Films with (001) faces that contain germanium, with mean nearest-neighbour distance, density of states near the Fermi level, work function and surface energy

Here are 8 films with (001) faces that contain germanium. The mean nearest-neighbour distance, density of states near the Fermi level, work function and surface energy in each row come from r2SCAN calculations run in VASP.

```
crystal           crystal structure    film  mean nearest-neighbour distance (Å)  DOS within 0.2 eV of the Fermi level (states/eV per atom)  work function (eV)  surface energy (J/m²)
TiTa2Si3Ge3(001)                 C2  20.0 Å                                 2.59                                                      0.465               4.222                  2.276
HfTa2Ge6(001)                  C222   6.8 Å                                 2.65                                                      0.678               4.469                  1.991
Ni2SiGe(001)                 P2_1/m  11.3 Å                                 2.29                                                      0.408               4.582                  1.543
NiGe(001)                      Pnma   5.7 Å                                 2.32                                                      0.508               4.485                  1.497
PtGe(001)                      Pnma   9.1 Å                                 2.48                                                      0.400               4.782                  1.220
HfGe2(001)                     Cmcm   7.5 Å                                 2.62                                                      0.377               4.288                  1.208
BaPtGe(001)                   P2_13  13.5 Å                                 2.65                                                      0.389               2.900                  0.954
GeC(001)                  rock salt  10.8 Å                                 2.14                                                      0.302               4.573                  0.770
```

The density of states near the Fermi level ranges from 0.302 states/eV per atom for GeC(001) up to 0.678 states/eV per atom for HfTa2Ge6(001). Crystals with a higher surface energy mostly have a higher density of states near the Fermi level too. HfTa2Ge6(001) and TiTa2Si3Ge3(001) are one counterexample. The surface energy of TiTa2Si3Ge3(001) (2.276 J/m²) is higher than that of HfTa2Ge6(001) (1.991 J/m²), but the density of states near the Fermi level of TiTa2Si3Ge3(001) (0.465 states/eV per atom) is lower than that of HfTa2Ge6(001) (0.678 states/eV per atom).